Phosphorus-doped crystals: substitution energy and change in volume per atom from calculation

All values of substitution energy and change in volume per atom in this table come from PBEsol calculations performed with GPAW on 15 phosphorus-doped crystals.

```
crystal	crystal structure	defect	substitution energy (eV)	change in volume (%)
Mn2B	I4/mcm	P-doped, cell of 24 atoms	0.57	2.9
Zr4Al2CS	P-3m1	P-doped, cell of 32 atoms	-0.43	2.3
SiGe7	Cmm2	P-doped, −1% biaxial strain in the (110) plane, cell of 32 atoms	0.45	0.1
GeSn	P3m1	P-doped, cell of 24 atoms	0.28	0.0
Na6ZnSe4	P6_3mc	P-doped, cell of 44 atoms	2.82	0.0
Cd2SeS	R3m	P-doped, cell of 28 atoms	2.26	0.0
Si7Ge	P-4m2	P-doped, −3% biaxial strain in the (001) plane, cell of 32 atoms	0.05	-0.5
SiGe	C2/m	P-doped, cell of 32 atoms	0.35	-0.6
Si3Ge	Cmcm	P-doped, cell of 32 atoms	0.17	-0.7
TiSi4C5	Cm	P-doped, cell of 30 atoms	0.89	-0.7
Si5Ge3	P3m1	P-doped, cell of 32 atoms	0.24	-0.8
Si7Ge5	R3	P-doped, cell of 24 atoms	0.23	-0.9
Zn2TeSe	P3m1	P-doped, cell of 36 atoms	0.77	-2.3
ZnTe	zinc blende	P-doped, cell of 32 atoms	0.92	-2.4
Te2S	C2	P-doped, cell of 24 atoms	0.43	-3.0
```

With 2.9 %, P-doped Mn2B shows the largest change in volume per atom in the table, while the smallest change in volume per atom, −3.0 %, belongs to P-doped Te2S. For these entries, knowing the substitution energy does not allow the change in volume per atom to be judged in any clear way. A mean change in volume per atom of −2.6 % is found for the 3 entries that contain tellurium, while the remaining entries give 0.1 %.